The table below lists the calculated maximum gap near the Fermi level and maximum atomic spin moment of 8 point defects in crystals that contain silicon. All values were obtained with HSE06 in VASP 6.6.1. All structures had previously been relaxed with r2SCAN, a different method from the one used for the properties.

```
crystal	crystal structure	defect	max. gap near the Fermi level (eV)	max. spin moment of an atom (μB)
SiCO4	P2_1	Al-doped, cell of 24 atoms	7.133	0.312
TiSiO4	F-43m	Al-doped, cell of 24 atoms	5.339	0.130
ZrSiO4	C2	25% Ga	3.099	0.444
SiO2	P3_221	16.7% Au	2.617	0.292
SiS2	I-42d	Ni-doped, cell of 24 atoms	2.296	1.127
SiGeSn2O8	Immm	P-doped, cell of 24 atoms	1.484	0.427
SiGe2Sn3N8	Imm2	N interstitial, cell of 29 atoms	0.945	0.446
SiGe3Sn2N8	R3m	Ge vacancy, cell of 27 atoms	0.241	0.551
```

The values of the maximum gap near the Fermi level span from 0.241 eV, found for the Ge vacancy in SiGe3Sn2N8, to 7.133 eV, found for Al-doped SiCO4. There is a broad tendency for the maximum atomic spin moment to be smaller in crystals whose maximum gap near the Fermi level is larger. The trend does not hold for Ni-doped SiS2 and the N interstitial in SiGe2Sn3N8. Although the maximum gap near the Fermi level of Ni-doped SiS2, 2.296 eV, is larger than that of the N interstitial in SiGe2Sn3N8, 0.945 eV, its maximum atomic spin moment is larger, at 1.127 μB against 0.446 μB. Averaged over the 3 crystals that contain germanium, the maximum gap near the Fermi level is 0.890 eV, compared with 4.097 eV for the remaining ones.